# Crystals that contain gallium: band gap and effective hole mass

This covers 7 crystals that contain gallium. For each one the table gives band gap and effective hole mass, calculated with PBE+D3(BJ) in the unnamed plane-wave code.

| crystal | structure | band gap (eV) | hole mass (mₑ) |
|---|---|---|---|
| ZnGa2S4 | R-3m | 1.030 | 0.85 |
| GaInSe2 | Pm | 0.474 | 0.15 |
| Al5Ga3Te2Se3S3 | P3m1 | 0.569 | 0.32 |
| GaIn3S4 | Pm | 0.808 | 0.28 |
| Ga8Te2Se3S3 | P3m1 | 0.550 | 0.26 |
| AlGa3Te2Se2 | P3m1 | 0.563 | 0.19 |
| Ga6Se5S | Cm | 0.927 | 0.25 |

The largest band gap in the table belongs to ZnGa2S4 (1.030 eV). The smallest belongs to GaInSe2 (0.474 eV). Crystals with a larger band gap mostly have a larger effective hole mass as well. It's a tendency, not a rule. Compare Ga6Se5S with Al5Ga3Te2Se3S3. Ga6Se5S has a larger band gap (0.927 eV against 0.569 eV). Its effective hole mass, though, is smaller: 0.25 mₑ against 0.32 mₑ. The mean band gap is 0.561 eV for the 3 crystals that contain tellurium. For all others it is 0.810 eV.